In this table, 8 crystals that contain manganese appear with their formation energy, net spin moment per atom and volume per atom. None of the numbers were measured. All were calculated with rev-vdW-DF2 in VASP.

\begin{tabular}{lrrrr}
\hline
crystal & structure & formation energy (eV/atom) & net moment per atom (μB) & volume per atom (Å³) \\
\hline
ScMnSe3 & C2/m & -0.82 & 0.00 & 23.2 \\
Lu2MnGeTe5 & P3m1 & -0.71 & 0.55 & 29.3 \\
MnPb2N2 & I4/mmm & 0.51 & 0.60 & 19.1 \\
Mn2As3P2BrCl2 & Cm & -0.28 & 0.87 & 21.6 \\
Mn2TeSeS2 & P2/m & -0.51 & 0.89 & 19.9 \\
MnSn & P2\_13 & 0.15 & 1.11 & 16.8 \\
Mn2PBr & P-6m2 & 0.14 & 1.38 & 21.1 \\
MnPb & P2\_13 & 0.55 & 1.55 & 20.0 \\
\hline
\end{tabular}

At the top end of the volume per atom range stands Lu2MnGeTe5 with 29.3 Å³. The bottom end is MnSn with 16.8 Å³. As a tendency, volume per atom drops as formation energy grows. Entries with a higher formation energy generally show a smaller volume per atom. Not every pair follows this. Mn2PBr has a higher formation energy than Mn2TeSeS2, 0.14 eV/atom against -0.51 eV/atom, yet its volume per atom is larger: 21.1 Å³ against 19.9 Å³.